Using LDA within Quantum ESPRESSO 7.5, we calculated the effective hole mass, effective electron mass and mean nearest-neighbour distance of 12 crystals that contain cadmium. The results are collected in the table.

| crystal | hole mass (mₑ) | electron mass (mₑ) | mean nearest-neighbour distance (Å) |
|---|---|---|---|
| CdTe (zinc blende) | 0.12 | 0.049 | 2.78 |
| BeCd2Te2Se (P3m1) | 0.17 | 0.096 | 2.55 |
| MgCdTe2 (R3m) | 0.25 | 0.102 | 2.76 |
| Cd6SeS5 (P3m1) | 0.29 | 0.088 | 2.51 |
| Cd8SeS7 (P3m1) | 0.32 | 0.092 | 2.50 |
| Ga2CdS4 (I-4) | 0.41 | 0.206 | 2.30 |
| HfCdN2 (I4_1/amd) | 0.59 | 0.228 | 2.19 |
| CdPbSe2 (P-4m2) | 0.62 | 0.276 | 2.69 |
| Mg4ZnCdO6 (P2/m) | 1.04 | 0.312 | 2.09 |
| Mg4CdO5 (Immm) | 1.70 | 0.339 | 2.08 |
| Ca2MgCdSi4O12 (C2) | 2.43 | 0.436 | 1.73 |
| Na2CdSe2O6 (R-3m) | 4.30 | 0.649 | 1.87 |

- The mean nearest-neighbour distance ranges from 1.73 Å for Ca2MgCdSi4O12 to 2.78 Å for CdTe.
- A larger mean nearest-neighbour distance is, for the most part, accompanied by a smaller effective hole mass.
- One departure from the trend concerns CdPbSe2 and Cd8SeS7: the mean nearest-neighbour distance of CdPbSe2 is larger (2.69 Å versus 2.50 Å), yet its effective hole mass (0.62 mₑ) is larger than that of Cd8SeS7 (0.32 mₑ).